Below, the effective hole mass and formation energy of 11 crystals that contain zirconium are shown. These values were obtained from PBEsol calculations in VASP 6.6.1.

```
crystal,structure,hole mass (mₑ),formation energy (eV/atom)
ZrSi5C6,P3m1,0.3,-0.1396
Zr3Ge3N8,C2,0.9,-0.7955
ZrSiGeN4,I2_12_12_1,0.9,-0.9380
Zr3HfPt4Ge4,P-43m,0.4,-1.0269
ZrSn3O6,P4/mmm,0.4,-1.8970
Ba2Zr2N3F3,P-4m2,1.0,-2.3421
ZrHfGe2O6,P4mm,0.7,-2.3782
Mg3Zr2O7,I4/mmm,1.9,-2.6016
ZrSiO4,P4/nbm,1.9,-3.1541
La4ZrSi2O12,R-3,1.5,-3.3373
ZrHfO4,Pmmm,1.9,-3.5612
```

A tendency is seen between effective hole mass and formation energy. Where the effective hole mass is larger, the formation energy is mostly lower. One exception is Zr3Ge3N8 compared with ZrSn3O6: Zr3Ge3N8 has the larger effective hole mass of the two (0.9 mₑ against 0.4 mₑ), yet its formation energy is higher (−0.7955 eV/atom against −1.8970 eV/atom). A further exception is given by Mg3Zr2O7 and La4ZrSi2O12. The effective hole mass of Mg3Zr2O7 is larger, 1.9 mₑ compared with 1.5 mₑ. Its formation energy, however, is higher: −2.6016 eV/atom for Mg3Zr2O7, −3.3373 eV/atom for La4ZrSi2O12. If only the 6 crystals that contain oxygen are taken, the mean effective hole mass is 1.4 mₑ. For the others, the mean is 0.7 mₑ.